Calculations with LDA in SIESTA 5.4.2 were carried out for 12 films that contain magnesium, and the resulting electron affinity and band gap are tabulated below. The calculations were performed on structures previously relaxed with PBEsol.

| crystal | crystal structure | film | electron affinity (eV) | band gap (eV) |
|---|---|---|---|---|
| MgGeO3(0001) | R-3 | 9.2 Å | 2.18 | 3.802 |
| Mg3HF5(110) | – | 10 Å, H at the surface | 2.53 | 3.333 |
| Mg4ZnO5(010) | Immm | 4.2 Å | 2.27 | 2.945 |
| MgTe(11-20) | wurtzite | 11.4 Å | 3.34 | 2.701 |
| MgTa2O6(001) | P4_2/mnm | 9.2 Å | 5.20 | 2.489 |
| Mg2SeS(010) | Pmmn | 5.3 Å | 3.06 | 2.367 |
| Mg5TeS4(100) | I-4m2 | 8.3 Å | 3.36 | 1.888 |
| MgGaInO4(11-20) | R3m | 6.7 Å | 4.53 | 1.780 |
| MgSiP2(010) | Pna2_1 | 12.1 Å | 3.97 | 1.637 |
| Mg3BrF5(110) | – | 10 Å, Br at the surface | 4.12 | 0.859 |
| Mg3Zn2O5(100) | C2/m | 8.7 Å | 4.07 | 0.185 |
| Mg2SiSnN4(100) | I-4 | 9.4 Å | 5.11 | 0.150 |

On the whole, a larger electron affinity is accompanied by a smaller band gap, though some exceptions occur. An exception to this is found in MgTa2O6(001) and MgSiP2(010). The electron affinity of MgTa2O6(001) is larger (5.20 eV against 3.97 eV), yet its band gap is larger, at 2.489 eV compared with 1.637 eV. The largest electron affinity in the table is found for MgTa2O6(001), at 5.20 eV, and the smallest electron affinity for MgGeO3(0001), at 2.18 eV. Although the electron affinity is almost equal for MgTa2O6(001) (5.20 eV) and Mg2SiSnN4(100) (5.11 eV), a clear difference in band gap is found, 2.489 eV compared with 0.150 eV.